Using ABINIT and G0W0@LDA, we calculated the band gaps for 14 crystals that contain indium, and the table shows the results. The structures themselves were not relaxed in these calculations. That step had been done earlier with PBEsol. Mean atomic masses need no calculations of this kind, since the formula fixes them.

| crystal | structure | mean atomic mass (u) | band gap (eV) |
|---|---|---|---|
| Al3InP4 | Amm2 | 40.0 | 2.078 |
| NbInO4 | Cmmm | 45.3 | 3.478 |
| Y2InN3 | P-3m1 | 55.8 | 2.192 |
| AlInAsP | Pmm2 | 61.9 | 1.498 |
| ScInN2 | P3m1 | 46.9 | 2.308 |
| Al2InAs3 | P3m1 | 65.6 | 1.175 |
| Al2InAsP2 | Cm | 50.9 | 2.129 |
| GaInP2 | P3m1 | 61.6 | 1.269 |
| AlInP2 | P3m1 | 50.9 | 2.123 |
| ScGaInN3 | P3m1 | 45.3 | 2.609 |
| Al2InAsP2 | P3m1 | 50.9 | 0.964 |
| AlInAs2 | P-4m2 | 72.9 | 1.071 |
| InAlSb2 | P3m1 | 96.3 | 0.863 |
| Al2InSb2As | Cm | 81.2 | 0.981 |

Here band gap and mean atomic mass pull in opposite directions. Where the band gap is larger, the mean atomic mass is usually lower. The trend does not hold for AlInAsP and Al2InAsP2 (P3m1). With 1.498 eV against 0.964 eV, AlInAsP is the one whose band gap is larger, but its mean atomic mass is higher (61.9 u against 50.9 u). Among the 9 crystals that contain aluminium, the mean band gap is 1.431 eV. The remaining crystals average 2.371 eV.